Computed maximum gap near the Fermi level and distance to the site's neighbours for tantalum-doped crystals

The following table contains calculated maximum gap near the Fermi level and distance to the site's neighbours for 13 tantalum-doped crystals. The calculations were done with HSE06 in the unnamed code.

<table>
<tr><th>crystal</th><th>crystal structure</th><th>defect</th><th>max. gap near the Fermi level (eV)</th><th>mean distance to neighbours (Å)</th></tr>
<tr><td>SrTiO3</td><td>I4/mcm</td><td>Ta-doped, cell of 40 atoms</td><td>2.930</td><td>2.6328</td></tr>
<tr><td>InP</td><td>wurtzite</td><td>Ta-doped, cell of 36 atoms</td><td>0.697</td><td>2.4652</td></tr>
<tr><td>CdGeP2</td><td>I-42d</td><td>Ta-doped, cell of 32 atoms</td><td>0.686</td><td>2.3994</td></tr>
<tr><td>Cu2ZnSnS4</td><td>I-4</td><td>Ta-doped, cell of 32 atoms</td><td>0.970</td><td>2.3566</td></tr>
<tr><td>BiFeO3</td><td>R3c</td><td>Ta-doped, cell of 40 atoms</td><td>1.742</td><td>2.0242</td></tr>
<tr><td>KNbO3</td><td>Amm2</td><td>Ta-doped, cell of 40 atoms</td><td>3.592</td><td>2.0136</td></tr>
<tr><td>SnO2</td><td>P4_2/mnm</td><td>Ta-doped, cell of 24 atoms</td><td>3.032</td><td>2.0111</td></tr>
<tr><td>HfNb3O6</td><td>R-3</td><td>Ta-doped, cell of 40 atoms</td><td>1.223</td><td>2.0096</td></tr>
<tr><td>Ca2Sn3O8</td><td>C2/m</td><td>Ta-doped, cell of 26 atoms</td><td>3.879</td><td>2.0095</td></tr>
<tr><td>LiNbO3</td><td>R-3</td><td>Ta-doped, cell of 40 atoms</td><td>5.629</td><td>1.9955</td></tr>
<tr><td>NbGaO4</td><td>P2/c</td><td>Ta-doped, cell of 48 atoms</td><td>4.782</td><td>1.9903</td></tr>
<tr><td>GeO2</td><td>P4_2/mnm</td><td>Ta-doped, cell of 48 atoms</td><td>3.667</td><td>1.9818</td></tr>
<tr><td>YVO4</td><td>I4_1/a</td><td>Ta-doped, cell of 24 atoms</td><td>4.591</td><td>1.8581</td></tr>
</table>

There is a general tendency for the distance to the site's neighbours to be smaller when the maximum gap near the Fermi level is larger. This does not hold for Ta-doped SrTiO3 and Ta-doped Cu2ZnSnS4. Although the maximum gap near the Fermi level of Ta-doped SrTiO3 is larger (2.930 eV compared with 0.970 eV), its distance to the site's neighbours of 2.6328 Å is larger than the 2.3566 Å of Ta-doped Cu2ZnSnS4. In this set, the distance to the site's neighbours is largest for Ta-doped SrTiO3 and smallest for Ta-doped YVO4.